# Table of maximum gap near the Fermi level, distance to the site's neighbours and substitution energy across cadmium-doped crystals

Using PBEsol in Quantum ESPRESSO 7.5, we computed the maximum gap near the Fermi level, distance to the site's neighbours and substitution energy of 16 cadmium-doped crystals. The table summarizes what came out.

| crystal | crystal structure | defect | max. gap near the Fermi level (eV) | mean distance to neighbours (Å) | substitution energy (eV) |
|---|---|---|---|---|---|
| Zn3SeS2 | P3m1 | Cd-doped, cell of 36 atoms | 1.32 | 2.5441 | 0.545 |
| ScAlN2 | P-3m1 | Cd-doped, cell of 48 atoms | 0.29 | 2.2425 | 5.695 |
| LiNbS3 | R-3 | Cd-doped, cell of 30 atoms | 0.68 | 2.6622 | 1.376 |
| LiZn3SbO6 | R-3c | Cd-doped, cell of 44 atoms | 1.23 | 2.3243 | 3.580 |
| AlF3 | R-3c | Cd-doped, cell of 32 atoms | 6.74 | 2.0892 | 9.409 |
| Na2TaO3 | C2/m | Cd-doped, cell of 36 atoms | 2.58 | 2.4659 | 3.467 |
| Na3AgO | Pm-3m | Cd-doped, cell of 35 atoms | 0.29 | 3.3483 | -0.033 |
| LiZnN | half-Heusler | Cd-doped, cell of 48 atoms | 0.30 | 2.2845 | 4.196 |
| YGa3N4 | P-43m | Cd-doped, cell of 32 atoms | 1.18 | 2.1682 | 4.676 |
| ZnHgS2 | P3m1 | Cd-doped, cell of 36 atoms | 0.45 | 2.4929 | -0.930 |
| ScInCu2O4 | P2/m | Cd-doped, cell of 32 atoms | 1.66 | 2.2936 | 1.714 |
| Sc2GaN3 | P-3m1 | Cd-doped, cell of 24 atoms | 0.70 | 2.2870 | 2.880 |
| LiH2N | I-4 | Cd-doped, cell of 32 atoms | 2.43 | 2.2967 | 3.169 |
| Li2Ta2PbO7 | I4/mmm | Cd-doped, cell of 24 atoms | 2.62 | 2.1973 | 3.742 |
| AlN | wurtzite | Cd-doped, cell of 36 atoms | 3.38 | 2.1621 | 6.011 |
| AgHF2 | R-3m | Cd-doped, cell of 32 atoms | 1.29 | 2.2592 | -1.034 |

Sorting by distance to the site's neighbours and by substitution energy gives broadly opposite orders, since crystals with a larger distance to the site's neighbours tend to have a lower substitution energy. Cd-doped Na2TaO3 and Cd-doped AgHF2 go against this tendency. The distance to the site's neighbours of Cd-doped Na2TaO3 (2.4659 Å) is larger than that of Cd-doped AgHF2 (2.2592 Å), yet its substitution energy (3.467 eV) is higher than the substitution energy of Cd-doped AgHF2 (-1.034 eV).